## Results for crystals that contain lanthanum: net spin moments per atom

Below: net spin moments per atom for 8 crystals that contain lanthanum, as calculated with LAK in VASP. Before these runs, the structures had been relaxed using PBEsol. Mean atomic masses were taken from the formulas, not from the calculations.

```json
[
  {"crystal": "LaCo5 (P6/mmm)", "net moment per atom (μB)": 1.3, "mean atomic mass (u)": 72},
  {"crystal": "LaMg2Mn (P4/mmm)", "net moment per atom (μB)": 1.0, "mean atomic mass (u)": 61},
  {"crystal": "LaMnAl2 (P4/mmm)", "net moment per atom (μB)": 0.8, "mean atomic mass (u)": 62},
  {"crystal": "La4Mn3FeSi4 (Pmm2)", "net moment per atom (μB)": 0.8, "mean atomic mass (u)": 74},
  {"crystal": "LaMnCoSi2 (I-4m2)", "net moment per atom (μB)": 0.7, "mean atomic mass (u)": 62},
  {"crystal": "La2FeCoO6 (P-1)", "net moment per atom (μB)": 0.5, "mean atomic mass (u)": 49},
  {"crystal": "La2AlFeO6 (C2/m)", "net moment per atom (μB)": 0.5, "mean atomic mass (u)": 46},
  {"crystal": "La2AlFeO6 (P4/mmm)", "net moment per atom (μB)": 0.2, "mean atomic mass (u)": 46}
]
```

At the top of the range for net spin moment per atom stood LaCo5 with 1.3 μB, and at the bottom stood La2AlFeO6 (P4/mmm) with 0.2 μB. Crystals with a higher mean atomic mass mostly had a larger net spin moment per atom as well. LaMnAl2 and LaMg2Mn were one exception. Although LaMnAl2 had the higher mean atomic mass (62 u, against 61 u for LaMg2Mn), its net spin moment per atom of 0.8 μB was smaller than the 1.0 μB of LaMg2Mn.